### Calculated surface energy and mean nearest-neighbour distance of films with (001) faces

The table lists the surface energy and mean nearest-neighbour distance of 9 films with (001) faces, as calculated at the SevenNet-0 level with SevenNet.

| crystal | crystal structure | film | surface energy (J/m²) | mean nearest-neighbour distance (Å) |
|---|---|---|---|---|
| VB(001) | Cmcm | 5.9 Å | 3.4 | 1.9928 |
| Co(001) | fcc | 6.9 Å | 2.3 | 2.4789 |
| MnSi(001) | P2_13 | 8.9 Å | 1.8 | 2.3219 |
| TiN(001) | rock salt | 8.4 Å | 1.4 | 2.0796 |
| TaSi2(001) | I4/mmm | 8.2 Å | 1.4 | 2.6418 |
| TiSiGe(001) | C2/c | 10.7 Å | 1.1 | 2.5643 |
| ZrTiO4(001) | I4_1/a | 10.4 Å | 0.8 | 1.8989 |
| ZnF2(001) | rutile | 7.9 Å | 0.7 | 1.9688 |
| ScBi(001) | rock salt | 12.0 Å | 0.5 | 2.9837 |

Within this table, the surface energy shows no recognisable trend with the mean nearest-neighbour distance. The mean nearest-neighbour distance ranges from 1.8989 Å for ZrTiO4(001) to 2.9837 Å for ScBi(001). Although VB(001) and ZnF2(001) have almost equal mean nearest-neighbour distances (1.9928 Å and 1.9688 Å), a clear difference in the surface energy is found, with 3.4 J/m² against 0.7 J/m².